Calculations with rev-vdW-DF2 in Quantum ESPRESSO supply the lattice parameter c, mean nearest-neighbour distance and density of 6 crystals of space group R3m that contain chlorine, which the following table sets side by side. The mean atomic mass does not come from the calculations. It follows directly from the chemical formula.

```
crystal       c (Å)  mean nearest-neighbour distance (Å)  mean atomic mass (u)  density (g/cm³)
PdBrCl       16.659                                 2.57                    74             5.49
CuBiNCl      19.572                                 2.37                    80             7.57
AgBiNCl      20.542                                 2.52                    92             7.76
InTlGeI3Cl3  17.515                                 2.72                    98             4.97
Tl2GeI3Cl3   17.540                                 2.73                   108             5.47
AuBiNCl      18.592                                 2.55                   114             9.55
```

AgBiNCl has the largest lattice parameter c in the table, 20.542 Å, while PdBrCl has the smallest, 16.659 Å. Crystals with a larger mean nearest-neighbour distance mostly have a smaller lattice parameter c. The trend does not hold for Tl2GeI3Cl3 and PdBrCl. The mean nearest-neighbour distance of Tl2GeI3Cl3 (2.73 Å) exceeds that of PdBrCl (2.57 Å), while the lattice parameter c of Tl2GeI3Cl3 (17.540 Å) is larger than the 16.659 Å of PdBrCl. Among the crystals, 3 contain bismuth. Their mean lattice parameter c is 19.569 Å, against 17.238 Å for all the others. The series CuBiNCl 19.572 Å, AgBiNCl 20.542 Å, AuBiNCl 18.592 Å shows no steady trend in the lattice parameter c down the group. Such calculations cannot tell whether all of these crystals can be made. A few of them exist only on paper.